**A table of gap between filled and empty levels, maximum shift of a host atom and defect formation energy for point defects in crystals that contain hafnium**

Listed in the table are the gap between filled and empty levels, maximum shift of a host atom and defect formation energy of 16 point defects in crystals that contain hafnium, computed with PBEsol using the unnamed code.

| crystal | crystal structure | defect | gap between filled and empty levels (eV) | max. shift of a host atom (Å) | defect formation energy (eV) |
|---|---|---|---|---|---|
| HfO2 | Pca2_1 | H interstitial, cell of 25 atoms | 0.000 | 0.136 | 2.63 |
| ZrHfTi2O8 | Cm | O vacancy (site 2 of 8), cell of 35 atoms | 0.078 | 0.150 | 5.73 |
| Hf3SnSe2S6 | – | Se-on-S antisite (next to 2 Hf and 1 Sn), sheet, cell of 36 atoms | 0.028 | 0.128 | 0.32 |
| ZrHfO4 | P-4m2 | Hf vacancy, cell of 23 atoms | 0.135 | 0.276 | 16.61 |
| ZrHf2Ni4Sb4 | I-42m | Sb-on-Hf antisite, cell of 33 atoms | 0.000 | 0.070 | 3.03 |
| Hf3Ge3N8 | Imm2 | N vacancy (next to 3 Ge and 1 Hf), cell of 27 atoms | 0.000 | 0.152 | 1.74 |
| HfTiO4 | P2_1 | O vacancy (site 4 of 4), cell of 23 atoms | 0.605 | 0.120 | 5.22 |
| HfSn3O8 | C222 | Hf interstitial, cell of 37 atoms | 0.499 | 1.738 | 0.35 |
| HfSiC2 | Cm | Hf-on-Si antisite (site 3 of 4), cell of 32 atoms | 0.608 | 0.281 | −0.51 |
| ZrHfTeS3 | – | Te-on-S antisite (site 2 of 3), sheet, cell of 36 atoms | 0.000 | 0.060 | 1.19 |
| Hf2SiSnO8 | I-4m2 | Hf-on-Sn antisite, cell of 48 atoms | 3.634 | 0.046 | −5.08 |
| HfSi4C5 | I-4 | Si-on-C antisite (next to 1 Hf and 3 Si), cell of 40 atoms | 0.947 | 0.723 | 2.87 |
| HfTeSe | – | Te-on-Se antisite, sheet, cell of 48 atoms | 0.000 | 0.048 | 0.82 |
| Zr3HfS8 | P1 | F interstitial, cell of 25 atoms | 0.096 | 1.364 | −1.91 |
| Hf2GeSnO8 | Immm | O vacancy (next to 2 Hf and 1 Sn), cell of 35 atoms | 1.701 | 0.565 | 4.53 |
| Zr2HfTiO8 | C222 | Zr vacancy, cell of 35 atoms | 0.051 | 0.610 | 17.05 |

The defect formation energy ranges from −5.08 eV for the Hf-on-Sn antisite in Hf2SiSnO8 up to 17.05 eV for the Zr vacancy in Zr2HfTiO8. The defect formation energy and the maximum shift of a host atom seem to vary independently in this set of crystals, with no clear pattern linking them. It helps to split the table in two. Of the crystals, 3 contain titanium, and their mean defect formation energy is 9.33 eV, whereas the other crystals have a mean of 2.05 eV.